# Surface energy and mean nearest-neighbour distance calculated for films that contain cobalt

The table below lists the surface energy and mean nearest-neighbour distance of 19 films that contain cobalt, all calculated with PET-OMat-S in UPET 0.3.1.

| crystal | crystal structure | film | surface energy (J/m²) | mean nearest-neighbour distance (Å) |
|---|---|---|---|---|
| CoAg(10-10) | R-3m | 4.6 Å | 1.03 | 2.451 |
| Co5Ru(001) | P2/m | 18.6 Å | 2.18 | 2.488 |
| ZrCo2Sn(110) | Heusler | 6.6 Å | 1.53 | 2.611 |
| InFeCo2(110) | Heusler | 4.2 Å | 1.38 | 2.455 |
| InCo(110) | CsCl type | 17.4 Å | 1.02 | 2.681 |
| FeCoPd(100) | I4mm | 5.8 Å | 1.77 | 2.407 |
| CoIrSi4(101) | P4/mmm | 6.4 Å | 1.07 | 2.318 |
| Co2Pd(10-10) | P6_3/mmc | 10.9 Å | 1.91 | 2.436 |
| AlCo(001) | P2_13 | 9.1 Å | 1.97 | 2.383 |
| CoPd(001) | Fd-3m | 5.6 Å | 1.72 | 2.470 |
| Co3Ni2Pt(001) | I4_1/amd | 21.0 Å | 2.51 | 2.497 |
| NbAlCoRu(110) | P4mm | 8.7 Å | 1.94 | 2.534 |
| CoNi3(100) | I4/mmm | 3.5 Å | 2.39 | 2.380 |
| CoGe(110) | CsCl type | 4.1 Å | 0.74 | 2.496 |
| HfCo(110) | CsCl type | 13.2 Å | 1.52 | 2.655 |
| GaCoCuAs(010) | Pmn2_1 | 11.5 Å | 1.38 | 2.395 |
| CoNiGe2(010) | Pmc2_1 | 11.9 Å | 1.77 | 2.332 |
| Al2CoNi(100) | Pmma | 4.0 Å | 1.80 | 2.470 |
| Co2NiSi6(100) | Immm | 5.6 Å | 1.58 | 2.307 |

For these entries, knowing the surface energy does not allow the mean nearest-neighbour distance to be judged in any clear way. At the upper end of the range of mean nearest-neighbour distance lies InCo(110) with 2.681 Å, and at the lower end Co2NiSi6(100) with 2.307 Å.